The table lists Poisson's ratio and volume per atom for 13 crystals of space group Immm. All values were calculated with PET-OMat-S in UPET 0.3.1.

| crystal | Poisson's ratio | volume per atom (Å³) |
|---|---|---|
| TiVSi2 | 0.3786 | 13.8 |
| ScMn2S3 | 0.2709 | 17.3 |
| TiNbSi2 | 0.3029 | 15.4 |
| CoIr2Si6 | 0.3803 | 14.7 |
| TiTaSi2 | 0.3084 | 15.3 |
| Ti4NbN5 | 0.2768 | 9.9 |
| HfTa2C3 | 0.2281 | 11.6 |
| TiIr2WO8 | 0.3275 | 11.2 |
| Co3Ni2Si10 | 0.3418 | 12.9 |
| Ti2NbN3 | 0.2864 | 10.1 |
| AlCo2Rh | 0.3134 | 12.4 |
| Hf2TaC3 | 0.2091 | 12.0 |
| Y2ScN3 | 0.1977 | 13.7 |

- No crystal here exceeds CoIr2Si6 in Poisson's ratio, at 0.3803. None falls below Y2ScN3, at 0.1977.
- In this set, the volume per atom does not follow the Poisson's ratio in any clear way.
- The 5 crystals that contain silicon have a mean Poisson's ratio of 0.3424. The others average 0.2637.